**Crystals of space group Pnma, Poisson's ratio and minimum direct gap**

For 7 crystals of space group Pnma we now have Poisson's ratio and minimum direct gap, calculated at the PBEsol level in Quantum ESPRESSO 7.5. They are all in the table.

```
crystal  Poisson's ratio  minimum direct gap (eV)
BaBr2              0.334                    4.117
BaCl2              0.334                    4.881
CaF2               0.319                    7.703
BaH2               0.277                    3.164
SrZrO3             0.268                    3.788
SrH2               0.236                    3.671
CaH2               0.216                    3.558
```

The Poisson's ratio climbs steadily down the group: CaH2 0.216, SrH2 0.236, BaH2 0.277. Minimum direct gap and Poisson's ratio tend to go up together here: where the minimum direct gap is larger, the Poisson's ratio is mostly higher as well. Compare SrH2 with BaH2: minimum direct gap is 3.671 eV and 3.164 eV, Poisson's ratio is 0.236 and 0.277. So SrH2 has the larger minimum direct gap but the lower Poisson's ratio.